The following table gives shear modulus, longitudinal speed of sound and mean nearest-neighbour distance for 9 crystals of space group P-6m2. These are calculated values, obtained with UPET at the PET-OMat-S level.

| crystal | shear modulus (GPa) | longitudinal speed of sound (km/s) | mean nearest-neighbour distance (Å) |
|---|---|---|---|
| MgCd3 | 7 | 2.660 | 3.0831 |
| LiLa2ZnIn2 | 16 | 3.175 | 3.0225 |
| TiTaCo6 | 89 | 5.636 | 2.4943 |
| Hf2W3N5 | 145 | 5.793 | 2.1979 |
| Ta2W3N5 | 150 | 5.936 | 2.2056 |
| Ta4Cr3WN8 | 164 | 6.352 | 2.1315 |
| TiTa4N5 | 208 | 6.776 | 2.2128 |
| TiCo6Si5Ge | 126 | 7.469 | 2.3635 |
| Sc5GaN6 | 70 | 7.969 | 2.1335 |

On the whole, crystals with a higher longitudinal speed of sound have a smaller mean nearest-neighbour distance. This does not hold for every pair. TiCo6Si5Ge has the higher longitudinal speed of sound (7.469 km/s against 5.793 km/s for Hf2W3N5), yet its mean nearest-neighbour distance is larger: 2.3635 Å against 2.1979 Å.